Computed volume per atom and lattice parameter b of crystals of space group Pm that contain tellurium

The table holds calculated volume per atom and lattice parameter b. It covers 8 crystals of space group Pm that contain tellurium. The method is r2SCAN+D3(BJ), and the program is the unnamed code.

| crystal | volume per atom (Å³) | b (Å) |
|---|---|---|
| MgZn2CdTe4 | 30.9 | 4.4188 |
| Bi3SbTe6 | 34.5 | 4.3620 |
| In2Bi2Te3S3 | 28.9 | 4.0709 |
| Ga2Bi2Te3S3 | 26.8 | 3.9328 |
| Al2Bi2Te3S3 | 26.7 | 3.8763 |
| Ti4Te3Se5 | 24.4 | 3.5759 |
| VMo3Te5S3 | 22.4 | 3.3156 |
| NbW3Te4S4 | 22.5 | 3.3005 |

The lattice parameter b ranges from 3.3005 Å for NbW3Te4S4 to 4.4188 Å for MgZn2CdTe4. The volumes per atom mostly follow the lattice parameters b. A crystal with a larger lattice parameter b usually has a larger volume per atom. Compare MgZn2CdTe4 with Bi3SbTe6. The lattice parameter b of MgZn2CdTe4, 4.4188 Å, is larger than the 4.3620 Å of Bi3SbTe6. The volume per atom of MgZn2CdTe4, 30.9 Å³, is smaller than the 34.5 Å³ of Bi3SbTe6. This goes against the tendency. The mean lattice parameter b is 3.6992 Å for the 5 crystals that contain sulfur. For the remaining crystals it is 4.1189 Å. In Al2Bi2Te3S3 3.8763 Å, Ga2Bi2Te3S3 3.9328 Å, In2Bi2Te3S3 4.0709 Å, one element goes down its group of the periodic table. The lattice parameter b increases steadily along the series.